The table lists the work function and density of states near the Fermi level of 15 films that contain cobalt, calculated with PBE in CP2K 2026.2. Before the property calculations, each structure was relaxed with PBEsol.

\begin{tabular}{lrrrr}
\hline
crystal & crystal structure & film & work function (eV) & DOS within 0.2 eV of the Fermi level (states/eV per atom) \\
\hline
CaZrCo4Si4(010) & C2/m & 3.8 Å & 4.240 & 1.098 \\
CoAg2Sn(100) & P4/nmm & 8.2 Å & 4.390 & 0.849 \\
Al2CoNi(110) & P4/mmm & 4.0 Å & 4.873 & 0.835 \\
CoPdGe2(100) & P2\_1 & 4.8 Å & 4.630 & 0.822 \\
TiAlCoRh(110) & P4mm & 4.2 Å & 4.554 & 0.765 \\
Ti3Co2NiSi3(110) & Amm2 & 3.5 Å & 3.855 & 0.735 \\
Al2CoPt(010) & Pmc2\_1 & 15.5 Å & 4.871 & 0.722 \\
AlFe3Co2(110) & P4/mmm & 3.9 Å & 4.475 & 0.703 \\
Hf3Co2Ge3(001) & Cmcm & 19.7 Å & 4.446 & 0.686 \\
Ti2AlCo4Ag(100) & Cmmm & 6.0 Å & 4.231 & 0.650 \\
CoAg2Sn2(11-20) & P-6m2 & 8.8 Å & 4.410 & 0.640 \\
CoSi(110) & CsCl type & 5.8 Å & 5.019 & 0.602 \\
Hf2Fe3Co5(110) & – & 10 Å, Hf at the surface & 3.774 & 0.590 \\
AlCo(110) & CsCl type & 10.0 Å & 4.956 & 0.588 \\
CoNiSi2(001) & P2\_1 & 4.4 Å & 4.797 & 0.551 \\
\hline
\end{tabular}

The table shows no clear relation between density of states near the Fermi level and work function. For Hf2Fe3Co5(110) and AlCo(110), the density of states near the Fermi level is almost the same, 0.590 states/eV per atom and 0.588 states/eV per atom, whereas the work function is clearly different, 3.774 eV and 4.956 eV.